Using VASP 6.6.1, the maximum gap near the Fermi level and defect formation energy of 16 point defects in crystals that contain silicon were calculated with PBEsol. The results are set out in the table below.

```
crystal      crystal structure                                                   defect  max. gap near the Fermi level (eV)  defect formation energy (eV)
Si2GeN4                 P2_1/m                      Si-on-Ge antisite, cell of 28 atoms                               3.666                         −2.42
SiGe               zinc blende                      Si-on-Ge antisite, cell of 32 atoms                               0.492                         −0.04
SrCaSi                    Pnma                      Ca-on-Sr antisite, cell of 24 atoms                               0.378                          0.03
Si5Ge6Sn                    Cm        Sn-on-Ge antisite (site 5 of 6), cell of 36 atoms                               0.279                          0.29
Si5SnC6                     Cm                C vacancy (site 1 of 6), cell of 35 atoms                               0.909                          1.49
SiGe4SnN8                  R3m      N vacancy (next to 3 Ge and 1 Sn), cell of 27 atoms                               0.292                          1.67
SnSiO4                    Cmmm                         O interstitial, cell of 25 atoms                               2.235                          1.70
SiP                          –  Si-on-P antisite (site 1 of 3), sheet, cell of 36 atoms                               1.213                          2.30
Ge2SiN4                     Cc                      Ge-on-Si antisite, cell of 28 atoms                               2.541                          2.32
Si3SnC4                     Cm        Sn-on-Si antisite (site 1 of 3), cell of 32 atoms                               1.917                          2.40
HfSiO4                    Cmmm                         O interstitial, cell of 25 atoms                               2.018                          2.48
SiC                     P6_3mc         C-on-Si antisite (site 2 of 3), cell of 48 atoms                               1.716                          3.22
Ti4Pt4SiGe3               Amm2               Ti vacancy (site 2 of 3), cell of 23 atoms                               0.394                          4.35
TiSiC2                  P6_3mc                       C-on-Si antisite, cell of 32 atoms                               0.699                          4.69
Si3N4                    I-43d                       Si-on-N antisite, cell of 28 atoms                               1.792                          5.78
Al2Ga2SiO8                C2/m      O vacancy (next to 2 Al and 1 Si), cell of 25 atoms                               1.623                          6.66
```

The maximum gap near the Fermi level ranges from 0.279 eV for the Sn-on-Ge antisite in Si5Ge6Sn to 3.666 eV for the Si-on-Ge antisite in Si2GeN4. There is no obvious connection here between defect formation energy and maximum gap near the Fermi level. These are neutral defects, and the energies quoted assume that atoms are exchanged with the pure elements.